This table gives calculated shear modulus, transverse speed of sound and maximum zone-centre phonon frequency without LO shift for 10 crystals that contain magnesium. The calculations used PET-OMat-S and were run in UPET.

| crystal | structure | shear modulus (GPa) | transverse speed of sound (km/s) | max. phonon at Γ, no LO shift (cm⁻¹) |
|---|---|---|---|---|
| MgSiN2 | P3m1 | 85.02 | 5.32 | 1012.48 |
| Mg3Si2Ge2SnN8 | P1 | 78.20 | 4.26 | 920.38 |
| MgAl4CoO8 | F-43m | 95.14 | 4.95 | 738.29 |
| MgCdCo2O4 | Pm | 28.66 | 2.39 | 517.46 |
| MgSnAsP | I2_12_12_1 | 25.45 | 2.58 | 321.95 |
| LiMg | CsCl type | 15.68 | 3.48 | 318.57 |
| Mg7PbTe2Se6 | Amm2 | 9.50 | 1.58 | 293.87 |
| Ba4MgZnAs4 | I222 | 17.79 | 1.91 | 262.82 |
| Mg3CdTe2Se2 | Pmmm | 31.50 | 2.50 | 261.83 |
| MgCdTe2 | P3m1 | 12.70 | 1.66 | 236.98 |

There is a general tendency for the transverse speed of sound to be higher when the maximum zone-centre phonon frequency without LO shift is higher. Against this tendency, the transverse speed of sound of MgCdCo2O4 is lower than that of LiMg, 2.39 km/s as opposed to 3.48 km/s, even though MgCdCo2O4 has the higher maximum zone-centre phonon frequency without LO shift of the two (517.46 cm⁻¹ as opposed to 318.57 cm⁻¹). Separating the 3 crystals that contain tellurium from the rest gives mean maximum zone-centre phonon frequency without LO shift values of 264.23 cm⁻¹ and 584.56 cm⁻¹ respectively. Whether every one of these crystals can actually be made is not settled by such calculations. Some are known only on paper.